Calculated bulk modulus and Young's modulus of crystals of space group R3

Each row of the table is one of 15 crystals of space group R3. The bulk modulus and Young's modulus are given for each. The calculations used SevenNet-0+D3(BJ) and were run in SevenNet.

```
crystal	bulk modulus (GPa)	Young's modulus (GPa)
Sc2I3Br3	11.3	16.2
AlIn6Sb7	43.4	31.9
Sr2CaGa3Ge3H3	47.5	43.3
LiTa2AuO6	115.7	75.2
Zn2SiSnO6	165.6	113.3
Na2TaNbO6	122.8	146.8
ScIn3O6	160.5	153.0
MgCdGeSnO6	153.9	154.0
VCr2AlO6	202.9	165.0
LaGa2BiO6	139.7	168.9
AlGaIn2O6	180.8	190.1
Mg2ZrSiO6	146.3	210.5
AlGa2InO6	192.7	211.2
Mg2HfSiO6	159.9	220.5
Mg2TiSiO6	175.5	227.3
```

There is a trend here. As the Young's modulus goes up, the bulk modulus tends to go up too. Expect some exceptions. Not every pair follows the trend. For LaGa2BiO6 the Young's modulus is 168.9 GPa and the bulk modulus is 139.7 GPa. For Zn2SiSnO6 they are 113.3 GPa and 165.6 GPa. So LaGa2BiO6 has the higher Young's modulus, but its bulk modulus is lower. Compare two groups. Group one: the 12 crystals that contain oxygen, with a mean Young's modulus of 169.7 GPa. Group two: the rest, with 30.5 GPa. Now follow one group of the periodic table: Mg2TiSiO6 227.3 GPa, Mg2ZrSiO6 210.5 GPa, Mg2HfSiO6 220.5 GPa. Only one element changes, moving down the group. The Young's modulus does not rise or fall all the way. Start with the extremes. Mg2TiSiO6 has the highest Young's modulus in the table, at 227.3 GPa. Sc2I3Br3 has the lowest, at 16.2 GPa. A word of caution. These calculations do not show whether a crystal can be made. Some of the crystals here exist only on paper.